Table 1 lists the net spin moment per atom and Fermi velocity of 7 crystals of three elements. I calculated all values with PBE+D2 in Quantum ESPRESSO 7.5. For the geometries, I used structures relaxed beforehand with a different method, PBE.

| crystal | structure | net moment per atom (μB) | mean Fermi velocity (×10⁵ m/s) |
|---|---|---|---|
| MnPd2Sb | Heusler | 1.08 | 5.66 |
| MnCo2Sb | Heusler | 1.50 | 5.39 |
| MnNi2Sb | Heusler | 1.00 | 4.32 |
| Ti2MnFe | P4/mmm | 0.14 | 3.91 |
| AlCoCu | P3m1 | 0.41 | 2.51 |
| AlCoNi | P3m1 | 0.52 | 2.30 |
| Mn2TeSe | R3m | 2.47 | 1.67 |

Across this set, the Fermi velocity does not follow the net spin moment per atom in any clear way. At 2.47 μB, the net spin moment per atom of Mn2TeSe is the largest in the table. The smallest net spin moment per atom, 0.14 μB, belongs to Ti2MnFe.